# The lattice parameter c, formation energy and density of crystals of the CdI2 type from calculation

For 7 crystals of the CdI2 type, the lattice parameter c, formation energy and density were computed with VASP 6.6.1 using BEEF-vdW. The values are collected in the table below.

| crystal | c (Å) | formation energy (eV/atom) | density (g/cm³) |
|---|---|---|---|
| Ti2N | 4.7965 | −1.217 | 4.9 |
| Ti2O | 4.8466 | −1.807 | 5.0 |
| Hf2N | 5.1817 | −1.193 | 13.1 |
| Hf2O | 5.1882 | −1.723 | 13.3 |
| Zr2N | 5.2699 | −1.158 | 6.6 |
| CoNi2 | 6.1373 | −0.002 | 8.8 |
| Cu2Ir | 6.4359 | 0.061 | 13.3 |

Within this set, Cu2Ir shows the highest formation energy and Ti2O the lowest. Where the lattice parameter c is larger, the formation energy is usually higher too. A comparison of Ti2O with Ti2N runs the other way. With 4.8466 Å against 4.7965 Å, the lattice parameter c of Ti2O is larger, while its formation energy, −1.807 eV/atom against −1.217 eV/atom, is lower. No consistent trend appears in Ti2N −1.217 eV/atom, Zr2N −1.158 eV/atom, Hf2N −1.193 eV/atom: going down the group, the formation energy rises at some steps and falls at others.